## Density and lattice parameter a for crystals with the antifluorite structure

The table lists the density and lattice parameter a of 8 crystals with the antifluorite structure, calculated with PET-OMAD-S in UPET. Mean atomic mass is taken from the formula, not from the calculations.

| crystal | density (g/cm³) | a (Å) | mean atomic mass (u) |
|---|---|---|---|
| Ta2Ni | 13.67 | 5.8902 | 140 |
| Cu2Pt | 11.45 | 5.7176 | 107 |
| Rh2P | 9.56 | 5.4794 | 79 |
| In2Rh | 8.86 | 6.2935 | 111 |
| Ag2Sn | 8.45 | 6.4054 | 111 |
| In2Ge | 6.45 | 6.7770 | 101 |
| Rb2Se | 3.30 | 7.9512 | 83 |
| Sr2Si | 3.17 | 7.5255 | 68 |

Rb2Se has the largest lattice parameter a in the table (7.9512 Å), and Rh2P has the smallest lattice parameter a (5.4794 Å). A higher density mostly goes with a smaller lattice parameter a in this table. Ta2Ni runs against this: its density is higher than that of Rh2P (13.67 g/cm³ against 9.56 g/cm³), yet its lattice parameter a is larger (5.8902 Å against 5.4794 Å).